## Notes on crystals of four elements: density of states near the Fermi level, Fermi velocity and formation energy

Each row is one of 6 crystals of four elements. The columns hold the density of states near the Fermi level, Fermi velocity and formation energy. We calculated them in VASP with PBEsol.

```
crystal	DOS within 0.2 eV of the Fermi level (states/eV per atom)	mean Fermi velocity (×10⁵ m/s)	formation energy (eV/atom)
AlCoNiRu (F-43m)	1.02	1.920	-0.1543
NbCrSiC (R3m)	0.92	2.615	-0.2946
TaMoSiC (R3m)	0.78	3.874	-0.2817
MnAlAgPt (F-43m)	0.46	6.289	-0.3407
KVSO (Pmm2)	0.40	2.451	-1.3665
TiWBC (R3m)	0.37	4.502	-0.4922
```

Of all crystals here, AlCoNiRu has the highest density of states near the Fermi level: 1.02 states/eV per atom. TiWBC has the lowest density of states near the Fermi level: 0.37 states/eV per atom. In most cases a higher density of states near the Fermi level goes with a higher formation energy. Take NbCrSiC and TaMoSiC. The density of states near the Fermi level of NbCrSiC is higher, 0.92 states/eV per atom against 0.78 states/eV per atom. But its formation energy is lower, −0.2946 eV/atom against −0.2817 eV/atom.